### Calculated distance to the site's neighbours and maximum gap near the Fermi level for titanium-doped crystals

The table below lists the distance to the site's neighbours and maximum gap near the Fermi level of 14 titanium-doped crystals, all calculated with LDA in VASP 6.6.1.

```
crystal     crystal structure                      defect  mean distance to neighbours (Å)  max. gap near the Fermi level (eV)
ScNbCo2Sb2                R3m  Ti-doped, cell of 24 atoms                            2.756                                0.99
Al3As2P                  P3m1  Ti-doped, cell of 36 atoms                            2.455                                0.98
Al3AsP2                 I-4m2  Ti-doped, cell of 30 atoms                            2.402                                1.21
Ag3SbS3                   R3c  Ti-doped, cell of 28 atoms                            2.284                                0.49
Sc3In2N5                 Immm  Ti-doped, cell of 30 atoms                            2.152                                0.80
ZrO2                   P2_1/c  Ti-doped, cell of 24 atoms                            2.066                                3.02
NbBO4                I4_1/amd  Ti-doped, cell of 36 atoms                            2.045                                2.82
AlGa2InO6                  R3  Ti-doped, cell of 40 atoms                            2.045                                3.14
ScZnAlO4                  R3m  Ti-doped, cell of 28 atoms                            2.042                                3.11
LuScO3                   P3m1  Ti-doped, cell of 30 atoms                            1.982                                3.17
K2TaNbO6               P4/mmm  Ti-doped, cell of 40 atoms                            1.971                                1.50
Li2NbBiO6                  R3  Ti-doped, cell of 40 atoms                            1.965                                1.86
SnO2                 I4_1/amd  Ti-doped, cell of 30 atoms                            1.963                                2.09
Li2TaNbO6                  R3  Ti-doped, cell of 40 atoms                            1.955                                3.32
```

- There is a general tendency for the maximum gap near the Fermi level to decrease as the distance to the site's neighbours increases, with some departures from it.
- Ti-doped AlGa2InO6 and Ti-doped Li2NbBiO6 run counter to this tendency. Ti-doped AlGa2InO6 has the larger distance to the site's neighbours of the two, 2.045 Å against 1.965 Å, but a larger maximum gap near the Fermi level, 3.14 eV against 1.86 eV.
- The maximum gaps near the Fermi level range from 0.49 eV for Ti-doped Ag3SbS3 to 3.32 eV for Ti-doped Li2TaNbO6.
- For the 9 entries that contain oxygen, the maximum gap near the Fermi level averages 2.67 eV. The corresponding mean for the other entries is 0.89 eV.